## Change in volume per atom and distance to the site's neighbours of point defects in crystals that contain caesium, calculated values

For this sheet I ran r2SCAN calculations in GPAW on 8 point defects in crystals that contain caesium. The table gives the resulting change in volume per atom and distance to the site's neighbours.

| crystal | crystal structure | defect | change in volume (%) | mean distance to neighbours (Å) |
|---|---|---|---|---|
| CsH | CsCl type | Cl-doped, cell of 32 atoms | 2.7 | 3.4162 |
| CsSbO3 | cubic perovskite | 25% Sn | 1.4 | 2.1419 |
| CsAl3 | I-4m2 | Sn-doped, cell of 24 atoms | 0.9 | 2.7662 |
| CsY2AsC | P4mm | 25% Ca, +1% biaxial strain in the (001) plane | -0.2 | 2.5871 |
| Cs2GeF6 | Fm-3m | Sn-doped, cell of 36 atoms | 1.6 | 1.9709 |
| Cs2NaYF6 | Fm-3m | 16.7% S | 13.9 | 2.7245 |
| Cs2Al2As2O7 | Imm2 | Cl-doped, cell of 26 atoms | 5.7 | 2.3243 |
| CsHgSb | P6_3/mmc | 25% Sn | 0.4 | 2.8286 |

The change in volume per atom and the distance to the site's neighbours do not appear to be related in any clear way here. In this table Cs2NaYF6 with 16.7% S has the largest change in volume per atom, 13.9 %, and CsY2AsC with 25% Ca the smallest, -0.2 %.